Calculations with SevenNet-0 in SevenNet 0.13.0 yield the volume per atom and density of 21 crystals of three elements, which the table collects.

| crystal | structure | volume per atom (Å³) | density (g/cm³) |
|---|---|---|---|
| Tl6BiSb5 | P-4m2 | 39.7 | 7.129 |
| HfTiSi2 | Pmc2_1 | 16.2 | 7.238 |
| HfTi3S8 | P-4m2 | 18.4 | 4.351 |
| La2IrSn4 | Amm2 | 27.2 | 8.229 |
| Sc3AlC | Pm-3m | 18.4 | 3.143 |
| Na3CoF6 | Fm-3m | 13.1 | 3.074 |
| MgTiO3 | P4mm | 13.0 | 3.074 |
| Li2Au3Sn | C2/m | 17.8 | 11.252 |
| HfGe2N4 | Cc | 12.1 | 7.433 |
| LaInO3 | Pnma | 14.5 | 6.917 |
| NaCrS2 | R-3m | 18.1 | 3.183 |
| Cd2SO | P4/mmm | 17.1 | 6.608 |
| Nb3AsP2 | Cm | 16.9 | 6.807 |
| CoIrSi2 | P2_1 | 12.4 | 10.278 |
| Nb6CN2 | P312 | 14.0 | 7.877 |
| Sr4PtO6 | R-3c | 15.3 | 6.313 |
| TiGeO4 | I4_1md | 10.2 | 4.984 |
| Nb3CoS6 | P6_322 | 17.0 | 5.186 |
| Ge2SnN4 | Cc | 12.9 | 5.875 |
| YSc7N8 | Cmmm | 11.9 | 4.484 |
| Mg2PBr | R3m | 27.4 | 2.413 |

In this table, the density and the volume per atom are not related in any clear way. A crystal's density is its mean atomic mass divided by its volume per atom. The conversion from u per Å³ to g/cm³ requires a factor of 1.6605. The 3 crystals that contain germanium have a mean volume per atom of 11.7 Å³, the others one of 18.2 Å³. With 39.7 Å³, Tl6BiSb5 has the largest volume per atom of all, while the volume per atom of TiGeO4, 10.2 Å³, is the smallest in the table.